Crystals of space group C2/m and their density, mean nearest-neighbour distance and formation energy

For 13 crystals of space group C2/m, the density, mean nearest-neighbour distance and formation energy given below were obtained from PBE calculations carried out in VASP. No calculation is needed for the mean atomic mass, which follows from the composition given by the formula.

| crystal | density (g/cm³) | mean nearest-neighbour distance (Å) | mean atomic mass (u) | formation energy (eV/atom) |
|---|---|---|---|---|
| Mn2Co4NiPdO8 | 6.440 | 1.902 | 40 | -0.9433 |
| Mg2Cd3O5 | 6.354 | 2.185 | 47 | -1.6298 |
| Mg3SnO4 | 4.469 | 2.127 | 32 | -2.1007 |
| AlIn6N7 | 7.756 | 2.230 | 58 | 0.1622 |
| TaW3Si8 | 9.505 | 2.634 | 80 | -0.3544 |
| HfNb3N4 | 9.735 | 2.213 | 64 | -1.2837 |
| LiTaO3 | 6.253 | 1.995 | 47 | -2.6805 |
| AlInSi2O7 | 4.226 | 1.709 | 28 | -2.5392 |
| GaIn2Sb2P | 5.875 | 2.683 | 96 | 0.0270 |
| Cd5PbTe6 | 7.109 | 3.005 | 128 | -0.3044 |
| Al5Cu3Ag2 | 5.780 | 2.519 | 54 | -0.1234 |
| GeBiSbTe4 | 6.911 | 2.990 | 131 | -0.0017 |
| Hf5As5O2 | 10.337 | 2.405 | 108 | -1.3527 |

A higher formation energy is, for most entries, accompanied by a larger mean nearest-neighbour distance. This does not apply to every pair. AlIn6N7 has a higher formation energy than Cd5PbTe6 (0.1622 eV/atom and -0.3044 eV/atom) and nevertheless a smaller mean nearest-neighbour distance (2.230 Å and 3.005 Å). The 6 crystals that contain oxygen have a mean formation energy of -1.8744 eV/atom, compared with -0.2683 eV/atom for the others.